### Crystals that contain gallium: formation energy and Poisson's ratio

Calculations with LDA, performed in the unnamed code, provide the formation energy and Poisson's ratio of 7 crystals that contain gallium, which are shown in the table.

| crystal | formation energy (eV/atom) | Poisson's ratio |
|---|---|---|
| GaNiAs (half-Heusler) | -0.32 | 0.37 |
| Ga3InCu4O8 (C2/m) | -1.50 | 0.35 |
| GaIn3SbP3 (R3m) | -0.16 | 0.29 |
| Ga2In2SbP3 (Cmm2) | -0.19 | 0.28 |
| AlGa4In3P8 (R3m) | -0.33 | 0.27 |
| GaAs (wurtzite) | -0.31 | 0.25 |
| Ga2AsP (P3m1) | -0.36 | 0.24 |

Sorting the crystals by Poisson's ratio reveals no consistent pattern in their formation energy. The values of Poisson's ratio span the interval between Ga2AsP, at 0.24, and GaNiAs, at 0.37. The 4 crystals that contain phosphorus have a mean Poisson's ratio of 0.27, compared with 0.32 for the others.

Not all of these crystals are necessarily obtainable in practice, since calculations like these cannot show that, and some exist only on paper.